Below are the density of states near the Fermi level and formation energy for 11 crystals that contain oxygen. I obtained every value from LDA calculations run in SIESTA.

```
crystal             DOS within 0.2 eV of the Fermi level (states/eV per atom)  formation energy (eV/atom)
NbO (Pm-3m)                                                              0.38                     -2.4456
CaCdO2 (P4/mmm)                                                          0.10                     -2.4695
Ge2Sb2O5 (P-3m1)                                                         0.11                     -1.0492
Ag2GePbO4 (P-3m1)                                                        0.38                     -0.8161
Sr2TiRuO6 (P4/mmm)                                                       0.35                     -3.0339
BaNaTi2O6 (P4/mmm)                                                       0.48                     -3.2415
Li2Ag4O3 (P-3m1)                                                         0.46                     -0.6984
BaSrZrNbO6 (P4mm)                                                        0.20                     -3.5748
TiBiO3 (R3m)                                                             0.47                     -2.4519
NiHgPd2O4 (C2/m)                                                         0.45                     -0.7063
Sr2RuSnO6 (I4/m)                                                         0.49                     -2.4077
```

Among these results, CaCdO2 has the lowest density of states near the Fermi level (0.10 states/eV per atom) and Sr2RuSnO6 the highest density of states near the Fermi level (0.49 states/eV per atom). Knowing the formation energy of a crystal here tells me little about its density of states near the Fermi level.